Crystals that contain titanium: calculated densities of states near the Fermi level

Calculated with PBE in CP2K 2026.2, the densities of states near the Fermi level of 13 crystals that contain titanium are collected in the table below. Relaxation of the crystal structures had been carried out with PBEsol beforehand. Mean atomic masses were derived from the formulas, not obtained from the calculations.

| crystal | mean atomic mass (u) | DOS within 0.2 eV of the Fermi level (states/eV per atom) |
|---|---|---|
| Ti2TaNbW4 (P2/m) | 138.12 | 1.145 |
| Ti3Ir3Si2Ge (P-6) | 94.34 | 0.706 |
| Ti3InC (Pm-3m) | 54.09 | 0.676 |
| TiNbAl2Ru4 (R-3m) | 74.88 | 0.545 |
| SrHfTi2O6 (P4/mmm) | 45.78 | 0.453 |
| TiTaSi4 (Amm2) | 56.86 | 0.427 |
| ZrTi2WN4 (P2/m) | 53.35 | 0.420 |
| HfTiRuN3 (Imm2) | 61.57 | 0.379 |
| Ti3Nb2CN4 (R3m) | 39.75 | 0.362 |
| TiNb2CN2 (Imm2) | 45.62 | 0.343 |
| Hf2Ti2NbN5 (Cm) | 61.57 | 0.311 |
| TiAlN2 (Pmmn) | 25.72 | 0.265 |
| HfTi2C3 (I4/mmm) | 51.71 | 0.139 |

The highest density of states near the Fermi level in the table belongs to Ti2TaNbW4 (1.145 states/eV per atom), the lowest to HfTi2C3 (0.139 states/eV per atom). By and large, mean atomic mass increases along with density of states near the Fermi level across these crystals. One exception: SrHfTi2O6 has the higher density of states near the Fermi level (0.453 states/eV per atom against 0.311 states/eV per atom for Hf2Ti2NbN5), yet its mean atomic mass (45.78 u) is lower than that of Hf2Ti2NbN5 (61.57 u). Another departure from the trend involves Ti3Nb2CN4 and HfTi2C3. Although the density of states near the Fermi level of Ti3Nb2CN4 is higher (0.362 states/eV per atom versus 0.139 states/eV per atom), its mean atomic mass of 39.75 u is lower than the value of 51.71 u for HfTi2C3. The 6 crystals that contain nitrogen have a mean density of states near the Fermi level of 0.347 states/eV per atom. The others average 0.584 states/eV per atom.